**Point defects in crystals that contain zirconium: maximum shift of a host atom and defect formation energy**

Using SevenNet with SevenNet-l3i5, the maximum shift of a host atom and defect formation energy were calculated for 12 point defects in crystals that contain zirconium, and the results are collected in the table below.

| crystal | crystal structure | defect | max. shift of a host atom (Å) | defect formation energy (eV) |
|---|---|---|---|---|
| ScZr2InN4 | R3m | Zr vacancy (site 2 of 2), cell of 31 atoms | 0.12 | 3.2 |
| ZrTiN2 | Amm2 | Ti vacancy (site 1 of 3), cell of 23 atoms | 0.15 | 3.0 |
| Ba2ZrHfO6 | P4/mmm | Li interstitial, cell of 31 atoms | 0.40 | 1.1 |
| ZrHf2TiO8 | Pm | O vacancy (next to 2 Hf and 1 Zr), cell of 23 atoms | 0.46 | 5.7 |
| Zr2SiGeO8 | I-4 | Zr vacancy (site 2 of 2), cell of 23 atoms | 0.46 | 16.0 |
| Zr3NbN4 | Cmmm | O interstitial, cell of 33 atoms | 0.30 | 0.0 |
| ZrSO | P4/nmm | Li interstitial, cell of 25 atoms | 0.16 | 1.0 |
| ZrHfTiN3 | P3m1 | Zr vacancy, cell of 23 atoms | 0.12 | 2.7 |
| Zr2Sn2SeS7 | Cm | Se interstitial, cell of 25 atoms | 1.73 | 0.9 |
| ZrHfN2 | C2/m | H interstitial, cell of 33 atoms | 0.13 | 1.2 |
| Zr2SN2 | P6_3/mmc | Zr vacancy, cell of 39 atoms | 0.18 | 10.0 |
| Sc3ZrN4 | Pm-3m | Zr vacancy, cell of 31 atoms | 0.12 | 4.7 |

Looking at the defect formation energy, the two ends of the range are the Zr vacancy in Zr2SiGeO8 with 16.0 eV and the O interstitial in Zr3NbN4 with 0.0 eV. In this table, there is no clear relation between the defect formation energy and the maximum shift of a host atom. All defects considered here are neutral. Their energies refer to atoms exchanged with the pure elements.